None of the values in this table are measured. The work function and density of states near the Fermi level of these 11 films with (11-20) faces come from r2SCAN+SOC calculations carried out in the unnamed plane-wave code. Before these calculations, the structures had been relaxed with PBE, which is not the method used for the values here.

| crystal | crystal structure | film | work function (eV) | DOS within 0.2 eV of the Fermi level (states/eV per atom) |
|---|---|---|---|---|
| LiZr3Hf2(11-20) | – | 10 Å, Li at the surface | 3.16 | 1.02 |
| Zr2Nb3N5(11-20) | – | 8 Å, Zr at the surface | 3.75 | 0.62 |
| NbN(11-20) | – | 8 Å, Nb at the surface | 3.93 | 0.39 |
| Hf2Nb3N5(11-20) | – | 8 Å, Hf at the surface | 4.05 | 0.57 |
| TaW2N3(11-20) | P-6m2 | 4.4 Å | 4.19 | 0.64 |
| In2BSb2P(11-20) | P3m1 | 6.3 Å | 4.23 | 0.19 |
| AuPdSn2(11-20) | P-3m1 | 6.3 Å | 4.27 | 0.47 |
| SiGe2Pb(11-20) | P3m1 | 10.6 Å | 4.33 | 0.31 |
| AlAg(11-20) | R-3m | 13.3 Å | 4.38 | 0.38 |
| TaN(11-20) | WC type | 13.3 Å | 4.58 | 0.34 |
| InBP2(11-20) | P3m1 | 5.5 Å | 5.05 | 0.23 |

A larger work function usually goes with a lower density of states near the Fermi level in this table. This is a tendency, and it has exceptions. A counterexample is AlAg(11-20), which has a larger work function than In2BSb2P(11-20) (4.38 eV against 4.23 eV) and still a density of states near the Fermi level that is higher (0.38 states/eV per atom against 0.19 states/eV per atom). TaW2N3(11-20) and NbN(11-20) likewise do not follow the tendency. With 4.19 eV, TaW2N3(11-20) has the larger work function (compared with 3.93 eV for NbN(11-20)), but the density of states near the Fermi level of TaW2N3(11-20) is higher, 0.64 states/eV per atom as opposed to 0.39 states/eV per atom.